Computed outward shift of the neighbours, maximum shift of a host atom and maximum gap near the Fermi level for point defects in crystals that contain aluminium

The table below gives the outward shift of the neighbours, maximum shift of a host atom and maximum gap near the Fermi level of 7 point defects in crystals that contain aluminium, all calculated with PBEsol in GPAW 26.7.0.

| crystal | crystal structure | defect | mean outward shift of neighbours (Å) | max. shift of a host atom (Å) | max. gap near the Fermi level (eV) |
|---|---|---|---|---|---|
| AlIn2As3 | I-4m2 | In vacancy, cell of 29 atoms | -0.389 | 0.5 | 0.3 |
| Al5GaAs6 | Pmm2 | Al vacancy (site 3 of 3), cell of 23 atoms | -0.252 | 0.4 | 0.8 |
| Al2Ga3As5 | R3m | Al vacancy (site 1 of 2), cell of 29 atoms | -0.247 | 0.3 | 0.3 |
| Ga3AlAs4 | Pm | Al vacancy (site 2 of 2), cell of 31 atoms | -0.235 | 0.3 | 0.5 |
| AlGa2As3 | Cm | Ga vacancy (site 4 of 4), cell of 23 atoms | -0.207 | 0.3 | 0.6 |
| Al2AsP | P3m1 | As vacancy, cell of 35 atoms | -0.165 | 0.5 | 0.9 |
| Al2TeSe | – | Se-on-Te antisite, sheet, cell of 36 atoms | -0.071 | 0.1 | 1.6 |

In most cases a larger outward shift of the neighbours goes with a larger maximum gap near the Fermi level, although there are exceptions. The Al vacancy in Ga3AlAs4 has a larger outward shift of the neighbours than the Al vacancy in Al5GaAs6 (-0.235 Å against -0.252 Å), but its maximum gap near the Fermi level, 0.5 eV, is smaller than that of the Al vacancy in Al5GaAs6, 0.8 eV. Split the table into the 4 crystals that contain gallium and the rest, and the mean maximum gap near the Fermi level is 0.6 eV in the first group and 0.9 eV in the second.